Crystals that contain tellurium and their calculated volume per atom, density of states near the Fermi level and density

We calculate the volume per atom, density of states near the Fermi level and density of 9 crystals that contain tellurium with rev-vdW-DF2, using VASP, and collect the values in the table below. We take the mean atomic mass directly from the formula rather than from the calculations.

```
crystal	structure	mean atomic mass (u)	volume per atom (Å³)	DOS within 0.2 eV of the Fermi level (states/eV per atom)	density (g/cm³)
Hf2MoTe3S3	Cm	103.55	23.738	0.588	7.24
PtTeSe	P6_3mc	133.88	23.130	0.558	9.61
CrMoTe4	P-6m2	109.72	25.405	0.410	7.17
CdSnTe2	P-6m2	121.58	38.699	0.218	5.22
Hg2TeSe	C2/m	151.94	27.068	0.460	9.32
GaSbTeSe2	Cm	95.41	26.282	0.185	6.03
ZrTeSe	P3m1	99.27	27.596	0.230	5.97
NbRhTe2Se2	Pm	101.49	23.748	0.207	7.10
Sc2GeTe	R-3m	72.54	23.041	0.189	5.23
```

Where the density of states near the Fermi level is higher, the density is mostly higher too. Compared with GaSbTeSe2, CdSnTe2 has a higher density of states near the Fermi level, 0.218 states/eV per atom against 0.185 states/eV per atom, but a density that is lower, 5.22 g/cm³ against 6.03 g/cm³. The density of states near the Fermi level ranges from 0.185 states/eV per atom for GaSbTeSe2 to 0.588 states/eV per atom for Hf2MoTe3S3.